Calculated values of maximum atomic spin moment and gap between filled and empty levels are tabulated for 6 point defects in crystals that contain yttrium. The method is WC and the program GPAW 26.7.0. Structural relaxation had been carried out beforehand with r2SCAN.

```
crystal   crystal structure                                      defect  max. spin moment of an atom (μB)  gap between filled and empty levels (eV)
LaY2AlO6                 R3                                     16.7% N                              0.26                                       0.6
Y4MgZnS8              F-43m                                     6.25% P                              0.24                                       0.0
YNbO4                  C2/c                                     12.5% N                              0.25                                       0.4
YAsO4                I4_1/a                  Hf-doped, cell of 24 atoms                              0.23                                       0.4
YInO3                   R32                In vacancy, cell of 29 atoms                              0.32                                       0.0
YTaSi2O8                I-4  Si vacancy (site 1 of 2), cell of 23 atoms                              0.43                                       0.1
```

No clear link between the maximum atomic spin moment and the gap between filled and empty levels can be seen here.